Here are volume per atom and density of 9 crystals of space group Pmm2. Every number comes from a PET-OMAD-S calculation in UPET.

| crystal | volume per atom (Å³) | density (g/cm³) |
|---|---|---|
| CrWN2 | 9.049 | 12.1 |
| W5MoN6 | 10.068 | 15.1 |
| Sr2HfTiO6 | 12.909 | 6.4 |
| IrMoSiGe | 13.834 | 11.7 |
| YInSb2N4 | 14.455 | 7.2 |
| Ga5BAs6 | 20.955 | 5.3 |
| Al2GaInP4 | 21.482 | 3.5 |
| NaLiSb2Se4 | 24.001 | 5.1 |
| Cs2Sn2Br3Cl3 | 35.826 | 3.9 |

The volume per atom of Cs2Sn2Br3Cl3 is the largest in the set (35.826 Å³), and that of CrWN2 is the smallest (9.049 Å³). There is an inverse tendency between density and volume per atom. Where the density is higher, the volume per atom is mostly smaller. W5MoN6 goes against this: its density is higher than that of CrWN2 (15.1 g/cm³ against 12.1 g/cm³), yet its volume per atom is larger (10.068 Å³ against 9.049 Å³). The mean atomic mass explains it. W5MoN6 averages 92 u per atom and CrWN2 averages 66 u. That is enough to make W5MoN6 the denser of the two despite its larger volume per atom.